Here are 10 crystals that contain indium with their band gaps. None of these numbers were measured. They come from GLLB-SC calculations run in GPAW. A separate method, PBEsol, was used earlier to relax the crystal structures. The mean atomic mass is simply worked out from the chemical formula, not from the calculations. One caution applies. Some of these crystals exist only on paper, and calculations like these do not reveal which ones can be made.

| crystal | structure | mean atomic mass (u) | band gap (eV) |
|---|---|---|---|
| AlGaIn2As4 | Cm | 78.25 | 0.7 |
| GaIn3As2P2 | Cm | 78.25 | 0.8 |
| In2BrN | R3m | 80.89 | 1.3 |
| GaIn2AsP2 | Imm2 | 72.71 | 1.3 |
| GaInP2 | P3m1 | 61.62 | 1.4 |
| Al2GaInSbAs3 | P2_1 | 73.13 | 1.4 |
| Cs2InAgCl6 | Fm-3m | 70.12 | 2.3 |
| Al2InN3 | P3m1 | 35.13 | 2.4 |
| Al4GaInN6 | P3m1 | 31.38 | 2.7 |
| ZnIn2O4 | spinel | 51.29 | 3.1 |

The band gap ranges from 0.7 eV for AlGaIn2As4 up to 3.1 eV for ZnIn2O4. In most cases, the crystal with the larger band gap has the lower mean atomic mass. Not every crystal fits. In2BrN has a larger band gap than AlGaIn2As4, 1.3 eV against 0.7 eV. Yet its mean atomic mass is higher, 80.89 u against 78.25 u. 4 crystals in the table contain arsenic. Their mean band gap is 1.1 eV. For the rest, it is 2.2 eV.